### Effective electron mass and ionisation energy for sheets that contain sulfur, as calculated

Calculations with rev-vdW-DF2 in VASP 6.6.1 give the effective electron mass and ionisation energy for the 17 sheets that contain sulfur in the table below.

| crystal | form | electron mass (mₑ) | ionisation energy (eV) |
|---|---|---|---|
| MnSnP2S6 | single layer | 5.6 | 5.685 |
| GeSnS3 | single layer | 0.8 | 5.804 |
| MoS2 | 4 layers | 0.7 | 5.547 |
| WS2 | 2 layers | 0.6 | 5.553 |
| WSeS | 4 layers | 0.6 | 4.752 |
| ZrS2 | 5 layers | 0.5 | 6.472 |
| WMoTe2S2 | 3 layers | 0.5 | 5.144 |
| GeSnSeS | 2 layers | 0.5 | 4.882 |
| HfS2 | 3 layers | 0.4 | 6.487 |
| SnS2 | 3 layers | 0.4 | 6.848 |
| Sn2SeS3 | 2 layers | 0.4 | 6.307 |
| HfSeS | single layer | 0.3 | 5.910 |
| Sn2SbS2I3 | single layer | 0.3 | 5.655 |
| GeSnS2 | single layer | 0.2 | 5.020 |
| Ge4TeSeS2 | single layer | 0.2 | 4.653 |
| InS | 2 layers | 0.2 | 6.298 |
| Sb2S3 | 3 layers | 0.1 | 5.794 |

Of all the crystals in the table, SnS2 has the highest ionisation energy, 6.848 eV, and Ge4TeSeS2 the lowest, 4.653 eV. We find no clear connection between the effective electron mass and the ionisation energy of these crystals. If we take the 4 crystals that contain germanium, their ionisation energy averages 5.090 eV. For the rest of the table the average is 5.881 eV.